Calculated with PET-OMat-S+D3(BJ) in UPET 0.3.1, the defect formation energy and maximum shift of a host atom of 16 point defects in crystals that contain carbon are collected in the table below.

| crystal | crystal structure | defect | defect formation energy (eV) | max. shift of a host atom (Å) |
|---|---|---|---|---|
| Si5GeSnC5 | Cm | Ge-on-Si antisite (next to 3 C and 1 Ge), cell of 36 atoms | 0.737 | 0.08 |
| Y6AlGaC2 | Fm-3m | Ga-on-Y antisite, cell of 30 atoms | 1.528 | 0.16 |
| ZnCO3 | R-3c | Zn vacancy, cell of 39 atoms | 5.406 | 0.18 |
| Si2SnC3 | Cm | Sn vacancy (site 2 of 2), cell of 23 atoms | 5.104 | 0.19 |
| Si7SnC8 | Pm | C-on-Si antisite (site 5 of 7), cell of 32 atoms | 4.335 | 0.22 |
| LiC | Immm | Li vacancy, −1.2% biaxial strain in the (001) plane, cell of 31 atoms | 3.043 | 0.22 |
| Si3PbC4 | Pmm2 | C vacancy (next to 2 Si), cell of 31 atoms | 0.279 | 0.23 |
| GeSiC2 | P-4m2 | Si-on-C antisite, cell of 32 atoms | 2.895 | 0.25 |
| Si4SnC5 | R3m | Sn-on-Si antisite (site 1 of 4), cell of 40 atoms | 2.503 | 0.26 |
| Si3SnC4 | P3m1 | Si-on-C antisite (site 3 of 4), −1.5% biaxial strain in the (0001) plane, cell of 32 atoms | 3.664 | 0.27 |
| TiSiC2 | P3m1 | C vacancy (next to 3 Si and 1 Ti), cell of 35 atoms | 1.700 | 0.31 |
| Na2Sr2CS | P-6 | C interstitial, cell of 37 atoms | -0.629 | 0.38 |
| C | diamond | C interstitial, cell of 33 atoms | 9.996 | 0.62 |
| SiC | P6_3mc | C interstitial, cell of 33 atoms | 6.117 | 0.68 |
| LiH3CS3 | Pna2_1 | C vacancy, cell of 63 atoms | -0.386 | 1.62 |
| SnC | P6_3mc | Sn interstitial, cell of 37 atoms | 7.702 | 1.67 |

Between the defect formation energy and the maximum shift of a host atom, no clear relation can be seen in these results.

For the defects, which are neutral, the energies assume that atoms are exchanged with the pure elements.